# The net spin moment per atom and formation energy of crystals of space group Pm

What follows is a table of 10 crystals of space group Pm together with their net spin moment per atom and formation energy. The values are not measured but calculated, using PBE as implemented in VASP 6.6.1. The mean atomic mass is listed alongside the calculated values, although it follows simply from the composition given by the formula.

\begin{tabular}{lrrr}
\hline
crystal & net moment per atom (μB) & mean atomic mass (u) & formation energy (eV/atom) \\
\hline
Hf2TiVSe8 & 0.08 & 90.63 & -0.901 \\
La3TiO6 & 0.10 & 56.06 & -3.271 \\
Co3RuSiGe & 0.13 & 63.10 & -0.249 \\
Fe3CoB4 & 0.43 & 33.71 & -0.368 \\
Mn3FeAs4 & 0.69 & 65.04 & -0.257 \\
V3MnAs2 & 0.29 & 59.60 & -0.303 \\
BaSrVSbO6 & 0.07 & 49.36 & -2.283 \\
MnCoSb2As2 & 0.34 & 84.54 & -0.152 \\
Co5Cu2Ag & 1.05 & 66.20 & 0.242 \\
MnCo4W3P4 & 0.32 & 80.51 & -0.484 \\
\hline
\end{tabular}

Among these crystals the formation energy is highest for Co5Cu2Ag, at 0.242 eV/atom, and lowest for La3TiO6, at -3.271 eV/atom. Comparing the net spin moment per atom with the formation energy, one finds that the two mostly rise together, a larger net spin moment per atom going with a higher formation energy in most of the table. A departure from this tendency is seen for Fe3CoB4 and Co3RuSiGe. Of the two, Fe3CoB4 has the larger net spin moment per atom, 0.43 μB compared with 0.13 μB, whereas its formation energy, -0.368 eV/atom, is lower than the -0.249 eV/atom of Co3RuSiGe. Mn3FeAs4 and MnCoSb2As2 form another such case. The net spin moment per atom of Mn3FeAs4 (0.69 μB) is larger than that of MnCoSb2As2 (0.34 μB), and still the formation energy of Mn3FeAs4 is lower, at -0.257 eV/atom compared with -0.152 eV/atom. Grouping the crystals shows a mean formation energy of -0.202 eV/atom for the 5 that contain cobalt, set against -1.403 eV/atom for all the others.

A calculation of this kind cannot decide whether a crystal can be made, and some of the crystals here exist only on paper.